Reading a table of crystals that contain nitrogen: elastic constant C33, elastic constant C11, minimum optical phonon frequency and density

The elastic constant C33, elastic constant C11, minimum optical phonon frequency and density of 9 crystals that contain nitrogen appear in the table that follows. They come from calculations with MACE-MPA-0, carried out in MACE.

\begin{tabular}{lrrrrr}
\hline
crystal & structure & C33 (GPa) & C11 (GPa) & min. optical phonon at Γ (cm⁻¹) & density (g/cm³) \\
\hline
B2PN & P3m1 & 484 & 278.66 & 270.1 & 3.05 \\
TiVN2 & P-3m1 & 488 & 487.69 & 159.3 & 5.67 \\
NbMnN & I-4m2 & 119 & 318.59 & 137.1 & 7.20 \\
Zr2Ti2CN3 & R-3m & 450 & 447.57 & 118.2 & 6.24 \\
ZrHfTi2N4 & P4/mmm & 489 & 433.93 & 95.6 & 7.99 \\
TiAlN2 & P3m1 & 196 & 309.24 & 88.9 & 3.79 \\
Al4SbAsN2 & P3m1 & 41 & 68.27 & 21.0 & 4.12 \\
Ba3CaN2O & P4/mmm & 101 & 73.80 & -34.4 & 4.73 \\
Y3Ga2N5 & R-3m & 332 & 251.60 & -229.0 & 6.17 \\
\hline
\end{tabular}

Looking down the elastic constant C33 column, the values run from 41 GPa for Al4SbAsN2 up to 489 GPa for ZrHfTi2N4. The elastic constant C33 and the elastic constant C11 broadly rise together: the crystals with a higher elastic constant C33 are, for the most part, those with a higher elastic constant C11. This does not hold for every pair. Although the elastic constant C33 of B2PN (484 GPa) is higher than that of NbMnN (119 GPa), the elastic constant C11 of B2PN is lower: 278.66 GPa against 318.59 GPa. In the table, a negative phonon frequency stands for an imaginary one. An imaginary frequency tells us that the structure is not stable in this form.